### Poisson's ratio and lattice parameter a calculated for crystals with the rutile structure

Using VASP, the Poisson's ratio and lattice parameter a of the 10 crystals with the rutile structure collected in this table were computed with LDA.

```
crystal	Poisson's ratio	a (Å)
SiO2	0.2153	4.16
MgH2	0.2462	4.43
GeO2	0.2762	4.38
WO2	0.2930	4.94
TiO2	0.3019	4.55
HfO2	0.3050	4.78
VO2	0.3067	4.53
SnO2	0.3073	4.73
HgH2	0.3276	5.00
NbO2	0.3402	4.89
```

Across the table, the lattice parameter a ranges from 4.16 Å for SiO2 to 5.00 Å for HgH2. Moving to entries with a larger lattice parameter a, one usually finds that the Poisson's ratio is higher as well. Compared with VO2, WO2 has a larger lattice parameter a (4.94 Å vs. 4.53 Å) and still a lower Poisson's ratio (0.2930 vs. 0.3067), contrary to the trend. Going down the group of the exchanged element, the lattice parameter a grows with every step (SiO2 4.16 Å, GeO2 4.38 Å, SnO2 4.73 Å).